## Crystals that contain antimony: calculated volume per atom and density

Calculations with PBE, run in VASP 6.6.1, gave the volume per atom and density of 12 crystals that contain antimony, which are listed in the table. The mean atomic mass was derived from the formula of each crystal rather than calculated.

\begin{tabular}{lrrr}
\hline
crystal & mean atomic mass (u) & volume per atom (Å³) & density (g/cm³) \\
\hline
CaSb (P6/mmm) & 80.9 & 43.6 & 3.1 \\
Sb2Se3 (F-43m) & 96.1 & 44.8 & 3.6 \\
Sb5Se (P-62m) & 114.6 & 26.6 & 7.2 \\
In4Sb3As (P3m1) & 112.4 & 34.8 & 5.4 \\
Rb4SbP3 (I4/mmm) & 69.6 & 44.4 & 2.6 \\
InSbSeS2 (P3m1) & 75.9 & 26.4 & 4.8 \\
SbS5 (Cmmm) & 47.0 & 19.2 & 4.1 \\
AlGeSbH2 (Pmm2) & 44.7 & 16.1 & 4.6 \\
AlIn2Sb3 (P4/mmm) & 103.7 & 32.1 & 5.4 \\
Al4BSbP2 (P-42m) & 37.8 & 21.0 & 3.0 \\
Ge2Sb (Pnnm) & 89.0 & 26.4 & 5.6 \\
Ga2SbAs (P3m1) & 84.0 & 26.9 & 5.2 \\
\hline
\end{tabular}

Of the crystals in the table, Sb5Se had the highest density, at 7.2 g/cm³, and Rb4SbP3 the lowest density, at 2.6 g/cm³. Across the table, the density was generally higher for crystals whose mean atomic mass was higher. Comparing CaSb with AlGeSbH2 went against the tendency: the mean atomic mass of CaSb was higher (80.9 u against 44.7 u), yet its density was lower (3.1 g/cm³ against 4.6 g/cm³). Although the atoms of CaSb were heavier, it was the less dense of the two because they took up more room, with a volume per atom of 43.6 Å³ against 16.1 Å³ for AlGeSbH2. We did not determine whether every crystal in the list can be made. Some of them exist only on paper, and calculations of this kind do not decide the question.